A table of mean nearest-neighbour distance, formation energy and density of states near the Fermi level for crystals of two elements

For this exercise we take 11 crystals of two elements and tabulate their mean nearest-neighbour distance, formation energy and density of states near the Fermi level, values that were calculated with r2SCAN using VASP.

```
crystal               mean nearest-neighbour distance (Å)  formation energy (eV/atom)  DOS within 0.2 eV of the Fermi level (states/eV per atom)
NbC (rock salt)                                    2.2538                       -0.70                                                       0.36
TiH2 (fluorite)                                    1.9097                       -0.54                                                       0.56
In2Au (antifluorite)                               2.8460                       -0.31                                                       0.34
MoAs2 (C2/m)                                       2.5447                       -0.28                                                       0.32
AlAu2 (P6_3/mmc)                                   2.6756                       -0.25                                                       0.22
PtGe (P-3m1)                                       2.4040                       -0.17                                                       0.36
AgAu3 (Cu3Au type)                                 2.9114                       -0.06                                                       0.26
MgTl (CsCl type)                                   3.1456                       -0.03                                                       0.34
Cu8Ru (I4/mmm)                                     2.5222                        0.13                                                       0.64
Si3Sn2 (Imm2)                                      2.5165                        0.16                                                       0.04
GaN (WC type)                                      2.1553                        0.33                                                       0.19
```

The mean nearest-neighbour distance is largest for MgTl, at 3.1456 Å, and smallest for TiH2, at 1.9097 Å. No clear connection between the mean nearest-neighbour distance and the density of states near the Fermi level can be read from these values. The crystals MoAs2 and Si3Sn2 have nearly the same mean nearest-neighbour distance, 2.5447 Å and 2.5165 Å, yet their density of states near the Fermi level differs clearly: 0.32 states/eV per atom against 0.04 states/eV per atom.